**Computed defect formation energy, maximum shift of a host atom and maximum gap near the Fermi level of point defects in crystals that contain silicon**

The following table holds the defect formation energy, maximum shift of a host atom and maximum gap near the Fermi level of 9 point defects in crystals that contain silicon. All values come from calculations with PBEsol in GPAW 26.7.0.

```
crystal    crystal structure                                               defect  defect formation energy (eV)  max. shift of a host atom (Å)  max. gap near the Fermi level (eV)
TiSi2GeO8               Immm                  Ti-on-Si antisite, cell of 36 atoms                          −0.8                           0.15                               1.537
TiSiC2                  P3m1                    Ti interstitial, cell of 37 atoms                           1.7                           0.54                               0.968
SiSnC2                  P3m1  C vacancy (next to 3 Si and 1 Sn), cell of 35 atoms                           2.7                           0.45                               0.529
Si6Ge7Sn                  R3    Sn-on-Si antisite (site 1 of 2), cell of 28 atoms                           0.2                           0.17                               0.474
Si                   diamond                    Si interstitial, cell of 33 atoms                           3.3                           0.12                               0.420
Si4SnC5                 P3m1           Si vacancy (site 2 of 4), cell of 39 atoms                           6.9                           0.30                               0.351
Si3Ge7                   R3m    Ge-on-Si antisite (site 3 of 3), cell of 30 atoms                          −0.1                           0.04                               0.341
Si5Ge3                  Pmm2    Si-on-Ge antisite (site 2 of 3), cell of 32 atoms                           0.0                           0.04                               0.334
Si3Ge                  P-4m2   Ge-on-Si antisite (next to 4 Si), cell of 32 atoms                           0.1                           0.04                               0.276
```

Crystals with a larger maximum shift of a host atom mostly have a larger maximum gap near the Fermi level as well. The C vacancy in SiSnC2 departs from this tendency. Its maximum shift of a host atom is larger than that of the Ti-on-Si antisite in TiSi2GeO8 (0.45 Å against 0.15 Å), but its maximum gap near the Fermi level is smaller (0.529 eV against 1.537 eV). For the 3 crystals that contain carbon, the mean maximum shift of a host atom is 0.43 Å, compared with 0.09 Å for the rest. The protocol considers neutral defects only and references their energies to the pure elements for the exchanged atoms.